VASP calculations with rVV10 gave the degree of spin polarisation near the Fermi level, density of states near the Fermi level and net spin moment per atom of the 6 crystals that contain manganese in the table. The calculations use structures relaxed previously with PBE. Mean atomic masses come from the chemical formulas, not from the calculations.

| crystal | degree of spin polarisation (%) | DOS within 0.2 eV of the Fermi level (states/eV per atom) | net moment per atom (μB) | mean atomic mass (u) |
|---|---|---|---|---|
| MnPtO4 (Cmmm) | 18 | 0.332 | 0.5 | 52.3 |
| MnP (Pnma) | 48 | 0.550 | 0.7 | 43.0 |
| LaMnSi (P4/nmm) | 58 | 0.718 | 0.6 | 74.0 |
| MnAs (NiAs type) | 20 | 0.748 | 1.4 | 64.9 |
| Mn2FeGe (Ama2) | 10 | 0.756 | 1.2 | 59.6 |
| Mn3Co3Pt2 (P4mm) | 28 | 1.165 | 2.0 | 91.5 |

Crystals with a larger net spin moment per atom tend to have a higher density of states near the Fermi level. An exception: MnP has a larger net spin moment per atom than LaMnSi (0.7 μB against 0.6 μB), yet its density of states near the Fermi level is lower (0.550 states/eV per atom against 0.718 states/eV per atom).